For 10 crystals of four elements I calculated the density, formation energy, density of states near the Fermi level and volume per atom with PBE in VASP 6.6.1. The results are in the table that follows.

```
crystal      structure  density (g/cm³)  formation energy (eV/atom)  DOS within 0.2 eV of the Fermi level (states/eV per atom)  volume per atom (Å³)
HfSnPbC           P3m1             9.72                        0.74                                                       0.66                 22.05
Cd3CoAgRu3        P4mm            10.03                        0.35                                                       1.10                 16.70
CuAgGeSe3           Cm             5.46                       -0.22                                                       0.16                 24.39
Cs2HfAsP          Immm             4.45                       -0.23                                                       1.09                 41.03
ZnNi2PdSb4        P2/m             8.13                       -0.24                                                       0.40                 19.83
Co2Ni2Si3Ge         Pm             6.58                       -0.45                                                       0.38                 12.37
CaFeCoAs2        I-4m2             6.00                       -0.57                                                       0.54                 16.86
ZrTaCN             R3m            10.53                       -1.13                                                       0.31                 11.76
MnFeAs2O6           Cm             4.43                       -1.25                                                       0.32                 13.36
ZrHf2C2N          I4mm            10.83                       -1.28                                                       0.21                 12.43
```

Of all entries, Cs2HfAsP shows the largest volume per atom (41.03 Å³), while ZrTaCN shows the smallest volume per atom (11.76 Å³). The data show a positive link between formation energy and volume per atom, although some crystals may not follow it.

An example against the trend: HfSnPbC has a higher formation energy than Cs2HfAsP, 0.74 eV/atom compared with -0.23 eV/atom, and still a smaller volume per atom, 22.05 Å³ compared with 41.03 Å³. Crystals that contain hafnium (3 of them) average 25.17 Å³ in volume per atom, while the remaining ones average 16.47 Å³. PBE usually gives volumes slightly larger than measured, and so densities slightly too low.